Density, formation energy and volume per atom computed for crystals that contain sulfur

For 7 crystals that contain sulfur, the density, formation energy and volume per atom were calculated with PBE+D3(BJ) in GPAW and are given in the table.

| crystal | density (g/cm³) | formation energy (eV/atom) | volume per atom (Å³) |
|---|---|---|---|
| NiPtS2 (R3m) | 8.4 | -0.304 | 15.8 |
| Mo4Te4Se3S (P3m1) | 7.5 | -0.490 | 21.4 |
| VReTeS3 (Pmn2_1) | 7.0 | -0.734 | 18.2 |
| TiMoTe2S2 (P3m1) | 6.1 | -0.767 | 21.1 |
| TaNbMo2S8 (P-6m2) | 5.6 | -1.086 | 18.0 |
| ZrS2 (fluorite) | 4.4 | -1.463 | 19.8 |
| ZrTi3S8 (P2/m) | 3.6 | -1.474 | 18.9 |

The density and the volume per atom do not appear to be related in any clear way here. Mean atomic mass in u, divided by volume per atom in Å³ and multiplied by 1.6605, gives the density in g/cm³. The largest volume per atom in the table is found for Mo4Te4Se3S (21.4 Å³), the smallest for NiPtS2 (15.8 Å³). Some of these crystals are hypothetical, and calculations of this kind do not show whether all of them can be made.